## Table of degree of spin polarisation near the Fermi level and maximum atomic spin moment for crystals that contain bismuth

Using PBE as implemented in SIESTA 5.4.2, the degree of spin polarisation near the Fermi level and maximum atomic spin moment of 12 crystals that contain bismuth were calculated. The results are shown below. All structures used here had first been relaxed with PBEsol.

| crystal | structure | degree of spin polarisation (%) | max. spin moment of an atom (μB) |
|---|---|---|---|
| CaMnBi2 | P4/nmm | 11.1 | 3.8 |
| AlFeBi2O6 | Fm-3m | 7.8 | 3.6 |
| TiAl2BiO6 | R32 | 99.9 | 0.9 |
| YGaFe3Bi | P-6m2 | 11.9 | 2.3 |
| ScTi2BiO6 | P4/mmm | 22.9 | 0.3 |
| FeOsBi2I2 | P2/m | 4.3 | 1.0 |
| Fe2RuBiO6 | R3 | 90.9 | 3.7 |
| FeRuBi2O6 | R3 | 23.9 | 3.8 |
| RbFe2Bi2 | I4/mmm | 10.0 | 2.3 |
| FeSnBi2O6 | R3 | 100.0 | 3.6 |
| CrSnBi2O6 | R3 | 20.4 | 2.9 |
| Sc2RuBiO6 | R3 | 97.0 | 0.8 |

Of all entries, FeOsBi2I2 has the lowest degree of spin polarisation near the Fermi level at 4.3 %, and FeSnBi2O6 the highest at 100.0 %. In this table, the maximum atomic spin moment and the degree of spin polarisation near the Fermi level show no clear relation to each other.

These results do not establish that every crystal listed can be made. Some of them are known only from calculations.